**Crystals of space group Cm compared by volume per atom, effective hole mass and minimum direct gap**

Below are the volume per atom, effective hole mass and minimum direct gap of 9 crystals of space group Cm. They come from PBE calculations in VASP 6.6.1.

| crystal | volume per atom (Å³) | hole mass (mₑ) | minimum direct gap (eV) |
|---|---|---|---|
| Mg2ZnCdSe4 | 26.800 | 0.4 | 1.5 |
| Mg3Zn3Se5S | 24.592 | 0.4 | 1.6 |
| Li2TaNbO6 | 12.635 | 1.7 | 3.3 |
| Mg5Te3Se2 | 31.201 | 0.7 | 2.0 |
| Be3Cd5Te8 | 30.583 | 0.3 | 1.1 |
| Al8GaInP10 | 21.355 | 0.5 | 1.5 |
| Zn2Cd3HgS6 | 24.156 | 0.3 | 0.9 |
| InBN2 | 10.387 | 0.4 | 0.8 |
| ZnCdSeS | 24.777 | 0.3 | 1.0 |

For minimum direct gap, Li2TaNbO6 stands at the top with 3.3 eV. InBN2 stands at the bottom with 0.8 eV. Minimum direct gap and effective hole mass mostly rise together. A larger minimum direct gap usually comes with a larger effective hole mass. Compare Be3Cd5Te8 with InBN2. The minimum direct gap of Be3Cd5Te8 is larger, at 1.1 eV against 0.8 eV. But its effective hole mass is smaller, at 0.3 mₑ against 0.4 mₑ. On average, the minimum direct gap is 1.1 eV for the 4 crystals that contain cadmium. For the rest, it is 1.8 eV.

These calculations do not show whether all of these crystals can be made. Some exist only on paper.